**Net spin moment per atom and degree of spin polarisation near the Fermi level of crystals that contain cobalt**

For 13 crystals that contain cobalt, the net spin moment per atom and degree of spin polarisation near the Fermi level are given in the following table. The values were obtained from calculations with BEEF-vdW in VASP. The crystal structures used here had been relaxed beforehand with a different method, PBEsol. No calculation is needed for the mean atomic mass, since it follows from the formula of each crystal.

| crystal | structure | net moment per atom (μB) | degree of spin polarisation (%) | mean atomic mass (u) |
|---|---|---|---|---|
| Ti2Co | I4/mmm | 0.093 | 6.7 | 51.56 |
| CrFeCoGe | F-43m | 0.750 | 97.7 | 59.85 |
| GaCo4Ni3 | P4/mmm | 0.957 | 66.7 | 60.19 |
| MnAlCo2 | Heusler | 1.005 | 79.2 | 49.95 |
| Co5Cu3 | R-3m | 1.018 | 74.7 | 60.66 |
| Co3Pt2 | P-3m1 | 1.083 | 41.3 | 113.39 |
| Co3Pd2 | P-3m1 | 1.083 | 45.7 | 77.93 |
| CoNi | WC type | 1.135 | 72.4 | 58.81 |
| Co5Ni4 | I4/mmm | 1.172 | 71.4 | 58.83 |
| Fe2Co5Ni2Si | P4/mmm | 1.212 | 59.5 | 55.18 |
| Co3Ni2 | P-3m1 | 1.227 | 73.8 | 58.84 |
| GaFe3Co4 | P4/mmm | 1.774 | 36.9 | 59.12 |
| Fe3Co2 | I4/mmm | 2.265 | 63.2 | 57.08 |

Of all crystals in the table, CrFeCoGe has the highest degree of spin polarisation near the Fermi level, 97.7 %, while Ti2Co has the lowest degree of spin polarisation near the Fermi level, 6.7 %. If the net spin moment per atom and the degree of spin polarisation near the Fermi level of the crystals are compared, no clear pattern is found. A single element is replaced by the next one down its group in the series Co3Ni2 73.8 %, Co3Pd2 45.7 %, Co3Pt2 41.3 %. At each step, the degree of spin polarisation near the Fermi level falls.